Calculated density of states near the Fermi level and maximum atomic spin moment are given for 6 films that contain palladium. The calculations were done with r2SCAN in the unnamed plane-wave code. The crystal structures were relaxed beforehand with PBE. This is a different method.

```
crystal	crystal structure	film	DOS within 0.2 eV of the Fermi level (states/eV per atom)	max. spin moment of an atom (μB)
Ni2Pd(11-20)	P-3m1	6.6 Å	0.979	0.99
CoPd(100)	C2/m	17.4 Å	0.854	2.22
NiPd(10-11)	R-3m	4.6 Å	0.988	1.07
MnZnPd4(010)	P2_1/m	6.2 Å	0.344	4.28
Ni4Pd(10-11)	R-3m	4.5 Å	0.851	1.05
Ti3Ag2PdGe3(10-10)	–	12 Å, Pd at the surface	0.492	0.90
```

Of all entries, the maximum atomic spin moment of MnZnPd4(010) is largest (4.28 μB). That of Ti3Ag2PdGe3(10-10) is smallest (0.90 μB). A clear link between density of states near the Fermi level and maximum atomic spin moment is not seen here. A mean maximum atomic spin moment of 1.04 μB is obtained for the 3 crystals that contain nickel. The remaining crystals give 2.47 μB.